We calculated formation energy and volume per atom for 16 crystals that contain silicon. The method was r2SCAN. The program was GPAW. The results are listed below.

```
crystal                formation energy (eV/atom)  volume per atom (Å³)
SiC3 (Cc)                                  0.6747                  7.44
SiGe7 (R3)                                 0.1862                 20.52
Si3Ge3Sn2 (Pm)                             0.1058                 24.59
PtWSi (Cmcm)                               0.0925                 14.87
HfNbW2Si4 (Pmm2)                          -0.1723                 15.87
Ni4Pt3SiGe3 (P3m1)                        -0.2981                 14.26
Zn2Si2As3P (C2)                           -0.3128                 20.78
TaMo2Si5Ge (Cm)                           -0.3504                 14.06
Ta2Mo2Si7Ge (P4mm)                        -0.3664                 14.18
CoNiSi4 (P4/mmm)                          -0.4169                 12.74
Pt6SiGe2 (P-6)                            -0.4616                 15.24
TiCoSi (half-Heusler)                     -0.5390                 14.20
Ta2Ru3MoSi3 (Amm2)                        -0.5726                 14.43
CoPt3Si4 (Pm)                             -0.6243                 14.20
HfTiNb2Si4 (Pm)                           -0.7168                 15.61
Ti3V2Si3 (P6_3/mcm)                       -0.7949                 14.31
```

The formation energy ranges from -0.7949 eV/atom for Ti3V2Si3 to 0.6747 eV/atom for SiC3. The formation energies and the volumes per atom in this table are not clearly related. For the 3 crystals that contain titanium, the formation energy averages -0.6836 eV/atom. For all others it averages -0.1936 eV/atom.